Results for crystals that contain vanadium: density, shear modulus and transverse speed of sound

The following table holds calculated values of the density, shear modulus and transverse speed of sound for 15 crystals that contain vanadium. The calculations were done with PBEsol in the unnamed code.

| crystal | density (g/cm³) | shear modulus (GPa) | transverse speed of sound (km/s) |
|---|---|---|---|
| Ti2VMoN2 (Imm2) | 6.4 | 99 | 3.935 |
| V12AlSn3 (Fm-3) | 7.2 | 28 | 1.962 |
| VWSiC (Pmm2) | 9.3 | 101 | 3.299 |
| VMoSi2C4 (P3m1) | 4.7 | 84 | 4.226 |
| VMoGe4 (Cmme) | 8.3 | 129 | 3.932 |
| NbV5C3 (P31m) | 6.3 | 81 | 3.566 |
| TaV3C4 (Pm-3m) | 8.4 | 229 | 5.218 |
| V3Mo (Cmcm) | 7.7 | 47 | 2.470 |
| YV2InO8 (I-4) | 5.3 | 49 | 3.032 |
| VFeBi (half-Heusler) | 10.4 | 29 | 1.664 |
| TiVGe2 (Imm2) | 6.8 | 37 | 2.327 |
| TiV2MoN4 (P3m1) | 6.9 | 234 | 5.807 |
| VMoSiGe3 (Cm) | 7.7 | 137 | 4.218 |
| TiVC (R3m) | 5.2 | 47 | 2.983 |
| ThVB4 (Cmmm) | 8.4 | 193 | 4.787 |

The shear modulus ranges from 28 GPa for V12AlSn3 to 234 GPa for TiV2MoN4. The transverse speed of sound and the shear modulus broadly rise together: the crystals with a higher transverse speed of sound mostly have a higher shear modulus. An exception is seen with VMoSi2C4 and VMoGe4: VMoSi2C4 has the higher transverse speed of sound (4.226 km/s against 3.932 km/s), yet its shear modulus (84 GPa) is lower than that of VMoGe4 (129 GPa).